## Comparing crystals that contain cobalt by mean nearest-neighbour distance and density

Below are 9 crystals that contain cobalt with their mean nearest-neighbour distance and density, as calculated in MACE with MACE-MPA-0. Keep in mind that the mean atomic mass is worked out from the formula alone.

```
crystal            mean nearest-neighbour distance (Å)  mean atomic mass (u)  density (g/cm³)
BaCo2P2O8 (R-3)                                   1.74                  34.2             4.44
CoSi (rock salt)                                  2.34                  43.5             5.66
Al4CoNiRu2 (Cmmm)                                 2.54                  53.5             6.94
CoNi7 (Fm-3m)                                     2.49                  58.7             8.92
CoRh (C2/m)                                       2.57                  80.9            10.53
CoPd (P3m1)                                       2.57                  82.7            10.24
Ta2Co7Mo4 (R3m)                                   2.49                  89.1            11.42
Co3Pt2 (P-3m1)                                    2.53                 113.4            14.25
Co2Pt3Rh (P4/mmm)                                 2.66                 134.3            15.88
```

There is a rough trend that the density is higher where the mean nearest-neighbour distance is larger. The trend breaks for Al4CoNiRu2 and Ta2Co7Mo4. Al4CoNiRu2 has a mean nearest-neighbour distance of 2.54 Å and Ta2Co7Mo4 one of 2.49 Å, yet the density is 6.94 g/cm³ for Al4CoNiRu2 and 11.42 g/cm³ for Ta2Co7Mo4, so lower for Al4CoNiRu2. Likewise, CoPd has the larger mean nearest-neighbour distance when set against Co3Pt2 (2.57 Å and 2.53 Å), yet its density is lower, with 10.24 g/cm³ for CoPd and 14.25 g/cm³ for Co3Pt2. Al4CoNiRu2 and Co3Pt2 are a good example that a similar mean nearest-neighbour distance does not mean a similar density: 2.54 Å and 2.53 Å, but 6.94 g/cm³ and 14.25 g/cm³. Of all crystals in the table, Co2Pt3Rh has the largest mean nearest-neighbour distance (2.66 Å) and BaCo2P2O8 the smallest mean nearest-neighbour distance (1.74 Å).